Elastic constant C44 and maximum zone-centre phonon frequency without LO shift of crystals of space group P6_3mc

The elastic constant C44 and maximum zone-centre phonon frequency without LO shift of 10 crystals of space group P6_3mc are tabulated below. I obtained them from calculations with PET-OMat-S, carried out in UPET.

```
crystal  C44 (GPa)  max. phonon at Γ, no LO shift (cm⁻¹)
LiCdSb        11.8                                218.73
HgS           14.3                                268.00
GePb2C        17.2                                403.94
GeSn3C2       36.5                                530.82
LiYGe         58.5                                449.17
HfTaFe4       59.2                                331.73
Sc5C3N        59.3                                619.17
MoGe2C3       63.1                                673.26
TiRuWC        72.5                                667.75
TaAlC2        74.0                                803.07
```

Sorting the table by maximum zone-centre phonon frequency without LO shift puts most crystals in a similar order by elastic constant C44, so a higher maximum zone-centre phonon frequency without LO shift usually means a higher elastic constant C44. One exception is GeSn3C2: its maximum zone-centre phonon frequency without LO shift is higher than that of HfTaFe4 (530.82 cm⁻¹ against 331.73 cm⁻¹), yet its elastic constant C44 is lower (36.5 GPa against 59.2 GPa). I find the highest elastic constant C44 for TaAlC2, 74.0 GPa, and the lowest elastic constant C44 for LiCdSb, 11.8 GPa.